12 crystals of space group I4_1/a, formation energy and lattice parameter c. All values calculated with SevenNet-l3i5 in SevenNet 0.13.0.

```
crystal  formation energy (eV/atom)   c (Å)
BiAsSe4                      -0.037  15.906
KBrO4                        -0.394  13.244
BiAsO4                       -1.297  11.829
GeSnO4                       -1.512  10.937
CaSeO4                       -1.626  11.909
CaTeO4                       -1.730  11.541
CaSO4                        -2.141  11.781
TiSnO4                       -2.199  10.861
ZrSnO4                       -2.412  10.787
ZrGeO4                       -2.500  10.717
LaNbO4                       -3.101  11.754
HfTiO4                       -3.265  10.486
```

The table shows a tendency toward a larger lattice parameter c in crystals with a higher formation energy. Against the tendency: formation energy -1.512 eV/atom for GeSnO4 and -2.141 eV/atom for CaSO4, lattice parameter c 10.937 Å and 11.781 Å. The lattice parameter c of GeSnO4 is thus smaller despite its higher formation energy. With only one element changing down its group, the formation energy does not move monotonically (CaSO4 -2.141 eV/atom, CaSeO4 -1.626 eV/atom, CaTeO4 -1.730 eV/atom).